This data set lists the work function and density of states near the Fermi level of 9 films with (111) faces. All values were calculated with r2SCAN+rVV10 in VASP 6.6.1. Geometry relaxation was done separately with r2SCAN, and the resulting structures were used as they stood.

| crystal | crystal structure | film | work function (eV) | DOS within 0.2 eV of the Fermi level (states/eV per atom) |
|---|---|---|---|---|
| Sr(111) | bcc | 13.5 Å | 2.56 | 1.541 |
| Cr(111) | bcc | 11.4 Å | 4.25 | 0.946 |
| Ga2Au(111) | antifluorite | 10.5 Å | 4.44 | 0.426 |
| TiAl3(111) | Cu3Au type | 11.4 Å | 4.54 | 0.343 |
| Ni2Si(111) | antifluorite | 15.2 Å | 4.57 | 0.594 |
| Ru2P(111) | antifluorite | 9.5 Å | 4.89 | 1.254 |
| CdPt3(111) | Cu3Au type | 11.5 Å | 5.07 | 0.947 |
| CoSi2(111) | fluorite | 15.3 Å | 5.29 | 0.448 |
| Pd(111) | fcc | 13.4 Å | 5.30 | 2.215 |

No consistent link between work function and density of states near the Fermi level is apparent in these data. CoSi2(111) and Pd(111) have nearly the same work function (5.29 eV and 5.30 eV) but clearly different values of density of states near the Fermi level (0.448 states/eV per atom and 2.215 states/eV per atom). Across the set, density of states near the Fermi level ranges from 0.343 states/eV per atom for TiAl3(111) to 2.215 states/eV per atom for Pd(111).